## Shear modulus, bulk modulus and minimum optical phonon frequency across crystals that contain phosphorus

This table holds shear modulus, bulk modulus and minimum optical phonon frequency for 10 crystals that contain phosphorus, all calculated in CP2K at the LDA level.

<table>
<tr><th>crystal</th><th>structure</th><th>shear modulus (GPa)</th><th>bulk modulus (GPa)</th><th>min. optical phonon at Γ (cm⁻¹)</th></tr>
<tr><td>Al4GaP5</td><td>Imm2</td><td>50.6</td><td>89.01</td><td>89</td></tr>
<tr><td>InBAsP</td><td>R3m</td><td>49.0</td><td>86.69</td><td>70</td></tr>
<tr><td>Al4As3P</td><td>P-43m</td><td>44.4</td><td>77.81</td><td>99</td></tr>
<tr><td>ZnPbP2</td><td>I-42d</td><td>40.0</td><td>71.20</td><td>65</td></tr>
<tr><td>GaIn2As2P</td><td>Cm</td><td>34.8</td><td>66.45</td><td>57</td></tr>
<tr><td>GaIn2SbP2</td><td>P3m1</td><td>33.8</td><td>65.03</td><td>43</td></tr>
<tr><td>GaIn2BiP2</td><td>P3m1</td><td>30.0</td><td>60.90</td><td>36</td></tr>
<tr><td>In3BAs2P2</td><td>Pmm2</td><td>30.0</td><td>73.79</td><td>48</td></tr>
<tr><td>GaIn2Sb2P</td><td>I-4m2</td><td>29.1</td><td>56.12</td><td>44</td></tr>
<tr><td>In3SbP2</td><td>P3m1</td><td>27.3</td><td>59.57</td><td>35</td></tr>
</table>

Al4As3P has the highest minimum optical phonon frequency, 99 cm⁻¹. In3SbP2 has the lowest, 35 cm⁻¹. In most pairs of crystals, the one with the higher minimum optical phonon frequency also has the higher shear modulus. In3BAs2P2 and GaIn2SbP2 break the pattern. Minimum optical phonon frequency: 48 cm⁻¹ for In3BAs2P2, 43 cm⁻¹ for GaIn2SbP2. Shear modulus: 30.0 GPa for In3BAs2P2, 33.8 GPa for GaIn2SbP2, so the shear modulus of In3BAs2P2 is lower. For the 7 crystals that contain indium, the mean minimum optical phonon frequency comes to 48 cm⁻¹. The other crystals give 84 cm⁻¹.